The table below lists the effective electron mass, Poisson's ratio and Debye temperature of 8 crystals that contain selenium, all calculated with HISS in the unnamed plane-wave code.

| crystal | electron mass (mₑ) | Poisson's ratio | elastic Debye temperature (K) |
|---|---|---|---|
| GaInAg2TeSe3 (P1) | 0.12 | 0.3436 | 195.99 |
| Mg2AlAgSe4 (I-42m) | 0.20 | 0.3440 | 245.35 |
| MgCuAgSiSe4 (I-4) | 0.19 | 0.3371 | 248.59 |
| LiGa2AgSe4 (I-4) | 0.19 | 0.3124 | 238.97 |
| LiGaSe2 (I-42d) | 0.26 | 0.2867 | 260.30 |
| Al2Cu2SeS3 (C2) | 0.32 | 0.3024 | 382.90 |
| Cd2SeO (P-4m2) | 0.14 | 0.3853 | 210.86 |
| Ga2CuAgTe2SeS (P1) | 0.15 | 0.3078 | 239.00 |

As a rule, though with exceptions, the Debye temperature is higher where the effective electron mass is larger. Compare Mg2AlAgSe4 and MgCuAgSiSe4: Mg2AlAgSe4 has an effective electron mass of 0.20 mₑ and MgCuAgSiSe4 one of 0.19 mₑ, so Mg2AlAgSe4 has the larger effective electron mass. Its Debye temperature is lower, though: 245.35 K for Mg2AlAgSe4, 248.59 K for MgCuAgSiSe4. The Debye temperature runs from 195.99 K for GaInAg2TeSe3 up to 382.90 K for Al2Cu2SeS3.